### Calculated volume per atom, density and density of states near the Fermi level for crystals of space group P-6m2

For this report, 12 crystals of space group P-6m2 were studied. Their volume per atom, density and density of states near the Fermi level, as calculated with PBEsol in VASP 6.6.1, are shown in the table.

| crystal | volume per atom (Å³) | density (g/cm³) | DOS within 0.2 eV of the Fermi level (states/eV per atom) |
|---|---|---|---|
| V3Pt2Re3 | 14.1 | 16.2 | 1.184 |
| Rh3Mo | 13.9 | 12.1 | 1.135 |
| Zr4AlIn | 20.8 | 6.7 | 1.003 |
| Cr4GaSiC2 | 10.5 | 6.5 | 0.871 |
| BaPtGe | 25.7 | 8.7 | 0.852 |
| CoNiPd2Ge2 | 12.9 | 10.2 | 0.585 |
| TlSb2P3 | 27.2 | 5.5 | 0.569 |
| Mg3Au | 20.4 | 5.5 | 0.348 |
| Li3Ga2Ag3 | 15.5 | 6.5 | 0.344 |
| Cu5Sn | 13.9 | 8.7 | 0.332 |
| InAg4Bi | 20.2 | 10.4 | 0.299 |
| MgBe3 | 11.5 | 1.8 | 0.147 |

In this table, there is no clear relation between the density and the volume per atom. Density can be found by dividing the mean atomic mass by the volume per atom. If the mass is given in u and the volume in Å³, the result is multiplied by 1.6605 to convert it to g/cm³. The volume per atom ranges from 10.5 Å³ for Cr4GaSiC2 up to 27.2 Å³ for TlSb2P3.